## Calculated band gaps of crystals that contain oxygen

We calculate the band gaps of 18 crystals that contain oxygen. We use GLLB-SC and run the calculations in GPAW. The table below shows the results. Before these calculations we relax all structures with PBEsol. The column of mean atomic mass needs no calculation. The formula determines it.

```json
[
  {"crystal": "LiTaO3", "structure": "P4/mbm", "band gap (eV)": 4.752, "mean atomic mass (u)": 47.2},
  {"crystal": "NaCuO2", "structure": "C2/m", "band gap (eV)": 1.600, "mean atomic mass (u)": 29.6},
  {"crystal": "K2TaNbO6", "structure": "Amm2", "band gap (eV)": 4.012, "mean atomic mass (u)": 44.8},
  {"crystal": "KNaTiO3", "structure": "C2/c", "band gap (eV)": 6.150, "mean atomic mass (u)": 26.3},
  {"crystal": "MgSO4", "structure": "I-4", "band gap (eV)": 10.639, "mean atomic mass (u)": 20.1},
  {"crystal": "BaMgZrHfO6", "structure": "Pmmm", "band gap (eV)": 5.804, "mean atomic mass (u)": 52.7},
  {"crystal": "SnO2", "structure": "P4_2/mnm", "band gap (eV)": 3.022, "mean atomic mass (u)": 50.2},
  {"crystal": "Sr2TaGaO6", "structure": "Fm-3m", "band gap (eV)": 6.626, "mean atomic mass (u)": 52.2},
  {"crystal": "AlGa2InO6", "structure": "R3", "band gap (eV)": 4.899, "mean atomic mass (u)": 37.7},
  {"crystal": "Hf2SiGeO8", "structure": "I-4", "band gap (eV)": 7.518, "mean atomic mass (u)": 48.8},
  {"crystal": "K3BrO", "structure": "Pm-3m", "band gap (eV)": 4.388, "mean atomic mass (u)": 42.6},
  {"crystal": "GaCuO2", "structure": "R-3m", "band gap (eV)": 2.094, "mean atomic mass (u)": 41.3},
  {"crystal": "BaSrTi2O6", "structure": "R3m", "band gap (eV)": 4.174, "mean atomic mass (u)": 41.7},
  {"crystal": "NaTaO3", "structure": "R-3", "band gap (eV)": 7.579, "mean atomic mass (u)": 50.4},
  {"crystal": "TiSnO4", "structure": "Pmma", "band gap (eV)": 4.216, "mean atomic mass (u)": 38.4},
  {"crystal": "Mg2TiO4", "structure": "Imma", "band gap (eV)": 4.992, "mean atomic mass (u)": 22.9},
  {"crystal": "BaSrZrHfO6", "structure": "Pmmm", "band gap (eV)": 6.466, "mean atomic mass (u)": 59.1},
  {"crystal": "NaNbO3", "structure": "R-3", "band gap (eV)": 6.766, "mean atomic mass (u)": 32.8}
]
```

The band gap ranges from 1.600 eV for NaCuO2 to 10.639 eV for MgSO4. We find no clear link between the mean atomic mass and the band gap in these crystals.